# Densities of states near the Fermi level for a set of crystals of space group I4/mmm that contain phosphorus

I calculated densities of states near the Fermi level for 12 crystals of space group I4/mmm that contain phosphorus with r2SCAN, using VASP. The results are collected in the table below. All structures used here had first been relaxed with PBEsol. I derived the mean atomic mass from each formula. It is not a calculated result.

| crystal | mean atomic mass (u) | DOS within 0.2 eV of the Fermi level (states/eV per atom) |
|---|---|---|
| SrRu2P2 | 70.34 | 0.308 |
| CaNi2P2 | 43.88 | 0.410 |
| Hf2TiP2O | 80.47 | 0.680 |
| LaNi2P2 | 63.65 | 0.349 |
| InCd2PO2 | 67.10 | 0.080 |
| LiNi2P2 | 37.25 | 0.482 |
| BaIr2P2 | 116.74 | 0.469 |
| Ti4CdP4S | 45.98 | 0.703 |
| BaRu2P2 | 80.28 | 0.307 |
| P2TeO2 | 44.31 | 0.212 |
| SrCo2P2 | 53.49 | 0.531 |
| LaRu2P2 | 80.60 | 0.451 |

Of all the crystals, Ti4CdP4S has the highest density of states near the Fermi level, at 0.703 states/eV per atom, and InCd2PO2 has the lowest, at 0.080 states/eV per atom. Within this set, the mean atomic mass does not follow the density of states near the Fermi level in any recognizable manner.